## C-axis lattice thermal conductivity at 300 K and effective hole mass of crystals of three elements

The 7 crystals of three elements in the table come with their c-axis lattice thermal conductivity at 300 K and effective hole mass. These are rev-vdW-DF2 results from VASP.

\begin{tabular}{lrrr}
\hline
crystal & structure & c-axis lattice thermal conductivity at 300 K (W/(m K)) & hole mass (mₑ) \\
\hline
LaTeCl & P6\_3mc & 2.4 & 1.463 \\
Ga2SeS & R3m & 1.8 & 0.298 \\
HfSeS & P3m1 & 1.2 & 0.286 \\
BiTeCl & P6\_3mc & 0.7 & 0.703 \\
MoSeS & P6\_3mc & 3.6 & 0.862 \\
Zr2HfS6 & P-31m & 2.2 & 0.704 \\
Al2SeS & R3m & 2.2 & 0.502 \\
\hline
\end{tabular}

MoSeS has the highest c-axis lattice thermal conductivity at 300 K here (3.6 W/(m K)). BiTeCl has the lowest (0.7 W/(m K)). The effective hole mass tends to follow the c-axis lattice thermal conductivity at 300 K. Higher values of one mostly come with higher values of the other. Compare Ga2SeS (c-axis lattice thermal conductivity at 300 K 1.8 W/(m K), effective hole mass 0.298 mₑ) with BiTeCl (c-axis lattice thermal conductivity at 300 K 0.7 W/(m K), effective hole mass 0.703 mₑ). Here the crystal with the higher c-axis lattice thermal conductivity at 300 K has the smaller effective hole mass.